### Crystals of space group P4/mmm: band gaps

The following 7 crystals of space group P4/mmm were calculated with PBE+U in Quantum ESPRESSO, and the table reports their band gaps. Before these calculations, all structures were relaxed with PBEsol. The mean atomic mass is not a calculated result but follows directly from the chemical formula.

```
crystal    mean atomic mass (u)  band gap (eV)
HfTiPb2O6                  73.7            2.4
Mg2HfTiO6                  37.1            1.2
NaTi2BiO6                  42.4            2.3
Sr2TiPbO6                  52.6            0.4
NaHf2BiO6                  68.5            2.1
Sr2TiSnO6                  43.8            2.4
BaTi2SnO6                  44.8            1.8
```

Within this table, knowing the mean atomic mass of a crystal gives little indication of its band gap.